Below are 15 crystals of three elements. Their band gaps were calculated with LDA. The program was VASP 6.6.1. Structure relaxation was done separately, with PBEsol. Unlike the other values, the mean atomic mass is fixed by the formula.

| crystal | structure | band gap (eV) | mean atomic mass (u) |
|---|---|---|---|
| Rb4Br3Cl | Im-3m | 4.0 | 77.13 |
| LiTaO3 | P2_1/c | 3.9 | 47.18 |
| Cs3I2Br | P4/mmm | 3.6 | 122.07 |
| Ba3SiO5 | I4/mcm | 3.3 | 57.79 |
| MgSnO3 | R32 | 2.3 | 38.20 |
| Zn2In2O5 | P6_3/mmc | 0.8 | 48.93 |
| GaAlAs2 | P3m1 | 0.6 | 61.64 |
| LaTeF | P4/nmm | 0.4 | 95.17 |
| AlIn2As3 | Imm2 | 0.2 | 80.23 |
| NbNF | Cmmm | 0.0 | 41.97 |
| NbV2Si6 | C222 | 0.0 | 40.37 |
| FeNiAu2 | P4/mmm | 0.0 | 127.12 |
| ZrPtSi | P4_222 | 0.0 | 104.80 |
| TiCrN2 | Fd-3m | 0.0 | 31.97 |
| Al2CuAg | P-6m2 | 0.0 | 56.34 |

In this table the band gap and the mean atomic mass show no clear relation. Averaged over the 4 crystals that contain oxygen, the band gap is 2.6 eV. Averaged over the others, it is 0.8 eV.